I ran PET-OMat-S calculations in UPET 0.3.1 for 11 crystals that contain scandium, and the table gives the density and mean nearest-neighbour distance that came out of them. The column for mean atomic mass needs no calculation. It follows from the formula of each crystal.

```
crystal      structure  density (g/cm³)  mean nearest-neighbour distance (Å)  mean atomic mass (u)
Sc3CoCu2         P-3m1            5.388                               2.7386                  53.5
ScCoH2            Pmmm            4.692                               1.7503                  26.5
ScFe6Ge6        P6/mmm            7.559                               2.5216                  62.8
YSc6GaN8          C2/m            4.758                               2.2006                  33.8
K2LiScCl6        Fm-3m            2.198                               2.7168                  34.3
Sc4AlN5         I4/mmm            4.167                               2.1495                  27.7
Sc3Al         P6_3/mmc            3.083                               3.0686                  40.5
Sc2InN3         P2_1/m            5.681                               2.2504                  41.1
ScSn2         I4_1/amd            6.558                               3.0209                  94.1
LiScZn2O4       P4/mmm            4.585                               2.0792                  30.8
Sc6AlIn3N10       Amm2            5.517                               2.2042                  39.1
```

I find the largest mean nearest-neighbour distance for Sc3Al, 3.0686 Å, and the smallest for ScCoH2, 1.7503 Å. Crystals with a higher mean atomic mass mostly have a larger mean nearest-neighbour distance as well. The tendency does not hold for ScFe6Ge6 and Sc3Al. The mean atomic mass of ScFe6Ge6 is 62.8 u and that of Sc3Al is 40.5 u, but the mean nearest-neighbour distance of ScFe6Ge6, 2.5216 Å, is smaller than the 3.0686 Å of Sc3Al. I find almost the same mean atomic mass for Sc3Al and Sc2InN3, 40.5 u against 41.1 u, while the mean nearest-neighbour distance differs clearly: 3.0686 Å against 2.2504 Å.